Crystals that contain sulfur: computed minimum direct gaps

Below are the minimum direct gaps of 6 crystals that contain sulfur. These were computed, not measured. We used DD-PBE0 as run in VASP 6.6.1. The geometries came from an earlier relaxation with HSE06+D3. We did not calculate the mean atomic mass. We read it off the chemical formula.

\begin{tabular}{lrr}
\hline
crystal & mean atomic mass (u) & minimum direct gap (eV) \\
\hline
Bi2S2O (P4/nmm) & 99.62 & 1.20 \\
PtS2 (CdI2 type) & 86.40 & 1.29 \\
ScSiS3 (P-31m) & 33.84 & 2.12 \\
CS2 (Pbcn) & 25.38 & 5.64 \\
CSO (R3m) & 20.02 & 8.70 \\
H5C9SClO (P-1) & 11.57 & 2.94 \\
\hline
\end{tabular}

Mean atomic mass and minimum direct gap tended to move in opposite directions. A higher mean atomic mass usually came with a smaller minimum direct gap. An exception appeared with CS2. Its mean atomic mass of 25.38 u exceeded the 11.57 u of H5C9SClO. Its minimum direct gap of 5.64 eV was nonetheless larger than that of H5C9SClO, which was 2.94 eV.

The 3 crystals that contain carbon had a mean minimum direct gap of 5.76 eV. The others averaged 1.54 eV. The largest minimum direct gap belonged to CSO. It came to 8.70 eV. The smallest belonged to Bi2S2O, at 1.20 eV.